# Antimony-doped crystals: substitution energy and change in volume per atom

Each row of the table belongs to one of 10 antimony-doped crystals and shows its substitution energy and change in volume per atom, as the unnamed code calculates them with PBEsol.

| crystal | crystal structure | defect | substitution energy (eV) | change in volume (%) |
|---|---|---|---|---|
| Mg2Zn2BeS5 | R3m | Sb-doped, cell of 40 atoms | 3.5 | 2.022 |
| WSi2 | P6_222 | Sb-doped, cell of 27 atoms | 3.3 | 2.953 |
| HfTiSe4 | Pc | Sb-doped, cell of 24 atoms | 1.7 | 1.124 |
| In2Ag2Se3S | C2 | Sb-doped, cell of 32 atoms | 1.6 | 1.789 |
| Nb5Si3 | P6_3/mcm | Sb-doped, cell of 32 atoms | 1.5 | 1.656 |
| AlAgSeS | R3m | Sb-doped, +3% biaxial strain in the (0001) plane, cell of 28 atoms | 1.1 | 1.306 |
| Zn4Hg2Te3Se3 | P3m1 | Sb-doped, cell of 36 atoms | 1.0 | −0.545 |
| GaIn3As4 | R3m | Sb-doped, cell of 32 atoms | 0.6 | 1.461 |
| Si7Ge | R3 | Sb-doped, cell of 32 atoms | 0.5 | 1.241 |
| Si2Sn | Cm | Sb-doped, cell of 36 atoms | 0.4 | −0.028 |

The substitution energy ranges from 0.4 eV for Sb-doped Si2Sn to 3.5 eV for Sb-doped Mg2Zn2BeS5. Crystals with a higher substitution energy mostly have a larger change in volume per atom as well. Compare Sb-doped HfTiSe4 with Sb-doped GaIn3As4: the substitution energy is 1.7 eV for Sb-doped HfTiSe4 and 0.6 eV for Sb-doped GaIn3As4, while the change in volume per atom is 1.124 % and 1.461 %. So the crystal with the higher substitution energy here has the smaller change in volume per atom.